# Computed effective electron mass, effective hole mass and minimum direct gap for crystals of three elements

The following table summarizes the effective electron mass, effective hole mass and minimum direct gap calculated for 7 crystals of three elements, where every calculation used RPBE+D3 in GPAW 26.7.0. The crystal structures used in these calculations had previously been relaxed at the PBE+D3(BJ) level.

| crystal | electron mass (mₑ) | hole mass (mₑ) | minimum direct gap (eV) |
|---|---|---|---|
| In4Se3S (Pmn2_1) | 0.105 | 0.192 | 0.6 |
| Ga8Se5S3 (P3m1) | 0.164 | 0.313 | 1.2 |
| CuAuBr2 (P-4m2) | 0.171 | 0.426 | 0.4 |
| GaInSe2 (C2/m) | 0.194 | 0.274 | 0.9 |
| AlGa5N6 (P-6m2) | 0.211 | 1.746 | 1.9 |
| Ga8SeS7 (P3m1) | 0.610 | 0.415 | 1.7 |
| Al8Se5S3 (P3m1) | 0.797 | 0.516 | 2.4 |

Across the table, the effective electron mass generally follows the minimum direct gap: where the minimum direct gap is larger, the effective electron mass is usually larger too. For In4Se3S and CuAuBr2 the tendency does not hold. With 0.6 eV, the minimum direct gap of In4Se3S is larger than the 0.4 eV of CuAuBr2, yet its effective electron mass, 0.105 mₑ, is smaller than 0.171 mₑ. Averaged over the 4 crystals that contain sulfur, the effective electron mass is 0.419 mₑ, compared with 0.192 mₑ for the others.